Density of states near the Fermi level and formation energy: calculated values for crystals of space group I4/mmm that contain indium

Below are the density of states near the Fermi level and formation energy of 9 crystals of space group I4/mmm that contain indium. Each value was computed with PBE in GPAW.

```
crystal,DOS within 0.2 eV of the Fermi level (states/eV per atom),formation energy (eV/atom)
In2TeO2,0.2,-0.86
Li3In,0.4,-0.25
KIn4,0.4,-0.15
In2Au,0.4,-0.11
In2TeS2,0.8,-0.05
ZrIn8,0.7,0.02
In2Ni,0.6,0.03
In2AgS4,0.8,0.08
AlIn2,0.5,0.12
```

- Of the crystals listed, AlIn2 has the highest formation energy, 0.12 eV/atom, and In2TeO2 has the lowest, −0.86 eV/atom.
- Sorted by density of states near the Fermi level, the crystals fall roughly into the same order by formation energy. A higher density of states near the Fermi level usually comes with a higher formation energy.
- The tendency does not hold for In2TeS2 and AlIn2. The density of states near the Fermi level of In2TeS2, 0.8 states/eV per atom, is higher than that of AlIn2, 0.5 states/eV per atom, but its formation energy, −0.05 eV/atom, is lower than the 0.12 eV/atom of AlIn2.